This table holds bulk modulus, shear modulus and mean nearest-neighbour distance for 9 crystals of space group P2/m, all calculated in the unnamed code at the PBEsol level.

| crystal | bulk modulus (GPa) | shear modulus (GPa) | mean nearest-neighbour distance (Å) |
|---|---|---|---|
| HfW2MoO8 | 256.4 | 108.64 | 1.9744 |
| GeSn3O8 | 199.9 | 94.98 | 1.9909 |
| HfNi2MoSi8 | 153.4 | 74.40 | 2.3534 |
| CaMgZn4As4 | 65.9 | 33.79 | 2.5643 |
| ReW6Mo | 325.6 | 152.48 | 2.7086 |
| Ge4Te2SeS | 61.8 | 46.66 | 2.7875 |
| Sn4Te2SeS | 52.3 | 30.94 | 2.9764 |
| Mg2AlIn | 49.9 | 21.56 | 3.0218 |
| Pb4Te2SeS | 50.2 | 28.68 | 3.0551 |

Bulk modulus and mean nearest-neighbour distance tend to move in opposite directions: where bulk modulus is higher, mean nearest-neighbour distance is usually smaller. ReW6Mo and GeSn3O8 break the pattern. Bulk modulus: 325.6 GPa for ReW6Mo, 199.9 GPa for GeSn3O8. Mean nearest-neighbour distance: 2.7086 Å for ReW6Mo, 1.9909 Å for GeSn3O8, so the mean nearest-neighbour distance of ReW6Mo is larger.